Listed here are 14 crystals that contain niobium with their volume per atom and formation energy. These are calculated values, obtained with SevenNet-l3i5 in SevenNet, not measurements. The mean atomic mass is not a result of the calculations. It follows directly from the chemical formula.

| crystal | mean atomic mass (u) | volume per atom (Å³) | formation energy (eV/atom) |
|---|---|---|---|
| NbN (zinc blende) | 53 | 13.735 | -0.6863 |
| NbSiC2 (P6_3mc) | 36 | 12.352 | 0.0476 |
| TaNbO5 (Pmmm) | 51 | 14.292 | -2.6760 |
| TaNbSe5 (I4mm) | 96 | 42.245 | -0.2987 |
| Y2TaNbO8 (C222) | 48 | 15.171 | -3.0889 |
| KLiTaNbO6 (C2) | 42 | 14.433 | -2.5268 |
| Nb6PbO16 (Amm2) | 44 | 13.571 | -2.4165 |
| TaNbVMoS8 (Pmmm) | 56 | 19.398 | -0.7040 |
| HfTa2Nb2N5 (I4mm) | 80 | 11.172 | -1.1324 |
| TaNbO5 (C2/m) | 51 | 14.301 | -2.6776 |
| NbAsO5 (Cc) | 35 | 12.626 | -1.7311 |
| Ba4TiNbSn2O12 (I4/mmm) | 56 | 14.382 | -2.5678 |
| Lu2TaNbO8 (P2) | 63 | 12.130 | -3.1972 |
| NbWSi4 (C2/m) | 65 | 14.286 | -0.4425 |

Sorting the table by the formation energy leaves the mean atomic mass without any clear pattern. Among these crystals the formation energy is highest for NbSiC2 and lowest for Lu2TaNbO8, with values of 0.0476 eV/atom and -3.1972 eV/atom. Of the crystals listed, 8 contain oxygen. Their mean formation energy is -2.6102 eV/atom, while that of the others is -0.5361 eV/atom.

Not all crystals in this list are known to be makeable, and calculations like these cannot settle that. Some exist only on paper.